Crystals of three elements and their calculated product of resistivity and mean free path, density and Drude plasma energy

For 10 crystals of three elements we calculated the product of resistivity and mean free path, density and Drude plasma energy with r2SCAN, using the unnamed code, and the results are collected in the table below.

\begin{tabular}{lrrrr}
\hline
crystal & structure & resistivity × mean free path (×10⁻¹⁶ Ω m²) & density (g/cm³) & Drude plasma energy (eV) \\
\hline
Ti3Al2Mo & P-3m1 & 44.06 & 5.097 & 1.6 \\
Ti3MoSi2 & P-3m1 & 13.87 & 5.543 & 3.4 \\
Ti3Cu2Mo & P-3m1 & 10.41 & 6.902 & 3.7 \\
Ca3InO & Pm-3m & 15.64 & 3.624 & 3.8 \\
Sc2TiN3 & P-3m1 & 15.69 & 4.681 & 4.4 \\
Al3Ni2Rh & P4/mmm & 10.09 & 6.798 & 5.8 \\
Al3Cu2Rh & P4/mmm & 11.48 & 6.598 & 5.9 \\
Al3RhRu2 & P4/mmm & 8.15 & 8.075 & 6.5 \\
AlCuRu2 & Heusler & 5.27 & 9.367 & 6.7 \\
AlCuPt2 & I4/mmm & 10.97 & 14.503 & 6.9 \\
\hline
\end{tabular}

The density is highest for AlCuPt2 (14.503 g/cm³) and lowest for Ca3InO (3.624 g/cm³). The density and the product of resistivity and mean free path broadly move in opposite directions: a higher density usually comes with a smaller product of resistivity and mean free path. Ti3Al2Mo and Ca3InO go against this tendency: with a density of 5.097 g/cm³, Ti3Al2Mo exceeds Ca3InO (3.624 g/cm³) in this respect, yet its product of resistivity and mean free path, 44.06 ×10⁻¹⁶ Ω m², is larger than that of Ca3InO, 15.64 ×10⁻¹⁶ Ω m². Averaged over the 4 crystals that contain copper, the density is 9.343 g/cm³, whereas the remaining crystals average 5.636 g/cm³.